For 10 crystals that contain hydrogen, the density and volume per atom given below were calculated at the PBE level using VASP 6.6.1. The mean atomic mass column follows from the formulas and is not an outcome of the calculations.

```
crystal	structure	density (g/cm³)	volume per atom (Å³)	mean atomic mass (u)
Li3H2	P3	0.73	10.4	5
Be3H2	R-3m	1.53	6.3	6
NaH3	C2/c	0.70	15.5	7
Be4H	P-3m1	1.70	7.2	7
Ti3H2	P-62m	4.40	11.0	29
HfH3F	I4mm	6.04	11.0	40
SnH2	P4/mmm	5.62	11.9	40
In2TeH2	I4/mmm	5.99	19.9	72
Dy2H	cubic Laves	5.72	31.6	109
Hf5H2	P-3m1	12.48	17.0	128
```

Of all entries, the density is highest for Hf5H2, at 12.48 g/cm³, and lowest for NaH3, at 0.70 g/cm³. As a rule, though not without exception, the crystals with a higher density also show a higher mean atomic mass.

The tendency does not hold for HfH3F and Dy2H. Although HfH3F has a higher density (6.04 g/cm³, against 5.72 g/cm³ for Dy2H), its mean atomic mass of 40 u is lower than the 109 u of Dy2H. That Dy2H is less dense than HfH3F while having heavier atoms is explained by the volume per atom alone. It amounts to 31.6 Å³ for Dy2H, whereas HfH3F has 11.0 Å³.